For 11 point defects in crystals that contain cadmium, we calculated the defect formation energy and gap between filled and empty levels with PBEsol, using VASP. The results are given below.

| crystal | crystal structure | defect | defect formation energy (eV) | gap between filled and empty levels (eV) |
|---|---|---|---|---|
| Ta2Cd2O7 | Fd-3m | Ta vacancy, cell of 43 atoms | 17.81 | 0.000 |
| Mg3Zn2CdO6 | Cm | O vacancy (site 6 of 6), cell of 23 atoms | 3.61 | 1.664 |
| MgCdTe2 | R3m | Cd-on-Te antisite (next to 3 Cd and 1 Mg), −2% biaxial strain in the (0001) plane, cell of 28 atoms | 3.30 | 0.227 |
| CdS | rock salt | Cd interstitial, cell of 33 atoms | 3.23 | 0.000 |
| Cd2SnO4 | Imma | Cd interstitial, cell of 29 atoms | 1.73 | 0.000 |
| Cd2AsI | R3m | Cd-on-As antisite, cell of 28 atoms | 1.63 | 0.000 |
| CdHg3Te4 | Pmm2 | Hg vacancy (site 2 of 4), cell of 31 atoms | 1.61 | 0.000 |
| CdHg3Te3Se | Pmm2 | Cd interstitial, cell of 33 atoms | 1.02 | 0.000 |
| Zn2CdHg3Te6 | Cm | Hg interstitial, cell of 25 atoms | 0.92 | 0.000 |
| Be4CdSe2S3 | R3m | Se-on-S antisite (site 1 of 3), cell of 40 atoms | 0.46 | 2.120 |
| Cd6TeSe5 | P3m1 | Te-on-Se antisite (site 5 of 5), cell of 36 atoms | 0.43 | 0.060 |

Across these crystals, the gap between filled and empty levels does not follow the defect formation energy in any clear way. The Ta vacancy in Ta2Cd2O7 has the highest defect formation energy in the table, and the Te-on-Se antisite in Cd6TeSe5 has the lowest defect formation energy.